Using PW91 in SIESTA, we obtained the density, lattice parameter c and formation energy of 6 crystals of space group R3 that contain platinum. The table shows them. The column for mean atomic mass is derived from the formula rather than calculated.

| crystal | mean atomic mass (u) | density (g/cm³) | c (Å) | formation energy (eV/atom) |
|---|---|---|---|---|
| Nb3AlPtW3 | 131.5 | 13.10 | 8.797 | −0.15 |
| Ta3Nb3AlPt | 130.5 | 12.36 | 8.999 | −0.29 |
| In4Ni3Pt | 103.8 | 10.31 | 8.430 | −0.07 |
| Nb3AlPtMo3 | 98.6 | 9.90 | 8.793 | −0.25 |
| Ga4Ni3Pt | 81.3 | 9.96 | 8.294 | −0.42 |
| Al4Ni3Pt | 59.9 | 7.61 | 8.196 | −0.76 |

Ta3Nb3AlPt has the largest lattice parameter c, 8.999 Å. Al4Ni3Pt has the smallest lattice parameter c, 8.196 Å. Crystals with a larger lattice parameter c tend to have a higher mean atomic mass. An exception is Ta3Nb3AlPt. Its lattice parameter c of 8.999 Å is larger than the 8.797 Å of Nb3AlPtW3. Its mean atomic mass of 130.5 u is lower than the 131.5 u of Nb3AlPtW3. The 3 crystals that contain niobium have a mean lattice parameter c of 8.863 Å. The others have a mean of 8.307 Å. Nb3AlPtW3 and Nb3AlPtMo3 nearly match in lattice parameter c: 8.797 Å against 8.793 Å. In mean atomic mass they do not: 131.5 u against 98.6 u. Consider Al4Ni3Pt 8.196 Å, Ga4Ni3Pt 8.294 Å, In4Ni3Pt 8.430 Å. Here one element is replaced by the next one down its group. Each step raises the lattice parameter c. PW91 usually gives volumes slightly larger than measured. Densities are therefore slightly too low.